# Table of minimum direct gap and ionisation energy for films with (110) faces

For 9 films with (110) faces, the minimum direct gap and ionisation energy were calculated with r2SCAN+rVV10 using VASP 6.6.1, and the results are given below. Before these calculations, all structures had been relaxed with PBE.

| crystal | crystal structure | film | minimum direct gap (eV) | ionisation energy (eV) |
|---|---|---|---|---|
| GeSn(110) | zinc blende | 6.6 Å, H-capped | 1.292 | 4.82 |
| B7As2P5(110) | – | 11 Å, As at the surface | 1.711 | 5.50 |
| Sn(110) | diamond | 4.7 Å, H-capped | 1.705 | 5.09 |
| SiO2(110) | C222_1 | 13.2 Å | 2.072 | 6.77 |
| ScN(110) | rock salt | 16.0 Å | 0.817 | 3.53 |
| RbKAu2(110) | Heusler | 11.6 Å | 1.016 | 3.60 |
| In2Se3(110) | Imm2 | 11.6 Å | 1.601 | 6.31 |
| YScN2(110) | P4/mmm | 11.8 Å | 0.446 | 3.42 |
| AlAs(110) | zinc blende | 6.1 Å | 0.819 | 5.62 |

As a tendency, the minimum direct gap grows with the ionisation energy across these crystals. In2Se3(110) has a higher ionisation energy than B7As2P5(110) (6.31 eV against 5.50 eV), yet its minimum direct gap is smaller: 1.601 eV against 1.711 eV. A further exception is AlAs(110), which has a higher ionisation energy than GeSn(110) (5.62 eV against 4.82 eV) but a smaller minimum direct gap (0.819 eV against 1.292 eV).